Using r2SCAN+rVV10 within VASP, we calculated the densities of states near the Fermi level of 11 crystals of space group Cmmm. The results are collected in the table. Prior to these calculations, all structures had been relaxed using r2SCAN. The mean atomic mass is fixed by the chemical formula and therefore does not depend on the calculations.

| crystal | DOS within 0.2 eV of the Fermi level (states/eV per atom) | mean atomic mass (u) |
|---|---|---|
| ScGa2InN4 | 0.07 | 44 |
| Y3HfN4 | 0.14 | 63 |
| Y3ZrN4 | 0.14 | 52 |
| Y3TiN4 | 0.20 | 46 |
| HfWSi4 | 0.30 | 79 |
| ZrSi | 0.41 | 60 |
| HfSi | 0.42 | 103 |
| TaNbO4 | 0.46 | 56 |
| NbV3C4 | 0.47 | 37 |
| NbAl3C4 | 0.49 | 28 |
| Pd2PbO3 | 0.54 | 78 |

- Among the crystals considered, Pd2PbO3 has the highest density of states near the Fermi level (0.54 states/eV per atom), while ScGa2InN4 has the lowest (0.07 states/eV per atom).
- A comparison of the mean atomic mass with the density of states near the Fermi level yields no discernible pattern across this set.
- For the 4 entries that contain nitrogen, the mean density of states near the Fermi level amounts to 0.14 states/eV per atom, as against 0.44 states/eV per atom for the rest.